**The minimum direct gap, mean nearest-neighbour distance and effective electron mass of crystals that contain aluminium**

The table below gives the minimum direct gap, mean nearest-neighbour distance and effective electron mass of 9 crystals that contain aluminium, calculated with PBEsol in Quantum ESPRESSO.

```
crystal            minimum direct gap (eV)  mean nearest-neighbour distance (Å)  electron mass (mₑ)
AlIn7AsP7 (Pm)                        0.57                               2.4996                0.05
AlIn4SbP4 (I-4)                       0.77                               2.4885                0.06
Al3InP4 (R3m)                         1.94                               2.3808                0.33
ScAlIn2N4 (Cmmm)                      1.06                               2.1822                0.17
TaAlGe2O6 (Fm-3m)                     2.01                               2.0435                0.27
AlGa5N6 (P31m)                        2.26                               1.9233                0.20
Al5GaN6 (P31m)                        3.68                               1.8963                0.29
Al3GaO6 (R3)                          4.86                               1.8740                0.38
AlBN2 (Pca2_1)                        4.32                               1.6626                0.66
```

As a rule, the crystals with a larger minimum direct gap have a smaller mean nearest-neighbour distance, though the rule is not strict. A counterexample is Al3InP4, which has a larger minimum direct gap than ScAlIn2N4 (1.94 eV against 1.06 eV) and still a mean nearest-neighbour distance that is larger (2.3808 Å against 2.1822 Å). If we sort the table by mean nearest-neighbour distance, AlIn7AsP7 comes out on top with 2.4996 Å and AlBN2 at the bottom with 1.6626 Å. Calculations of this kind do not show whether all of these crystals can be made. Some of them exist only on paper.